VASP 6.6.1 calculations at the PBEsol level supplied the mean nearest-neighbour distance and density of states near the Fermi level of the 9 crystals that contain hafnium collected here. Calculations of this kind do not show whether all of these crystals can be made. Some of them exist only on paper.

```
crystal      structure  mean nearest-neighbour distance (Å)  DOS within 0.2 eV of the Fermi level (states/eV per atom)
Ca3Hf3Si2C2      P-4m2                               2.4270                                                        0.5
HfMo           WC type                               2.7767                                                        0.9
HfCdSeO2        P4/mmm                               2.3157                                                        0.2
Zr3HfN4           R-3m                               2.2582                                                        0.3
HfSi2N3         I4/mmm                               1.9804                                                        0.4
ZrHfZn6           I4mm                               2.7238                                                        0.3
Hf4Al3          P6/mmm                               2.7496                                                        0.4
La2HfCoO6       P4/mmm                               2.0796                                                        0.2
CaHf2Pb2        P4/nmm                               2.9969                                                        1.1
```

As a rule, though not without exceptions, the mean nearest-neighbour distance is larger where the density of states near the Fermi level is higher. HfSi2N3 and HfCdSeO2 do not fit the pattern. The density of states near the Fermi level of HfSi2N3, 0.4 states/eV per atom, is higher than that of HfCdSeO2, 0.2 states/eV per atom, but its mean nearest-neighbour distance is smaller: 1.9804 Å versus 2.3157 Å.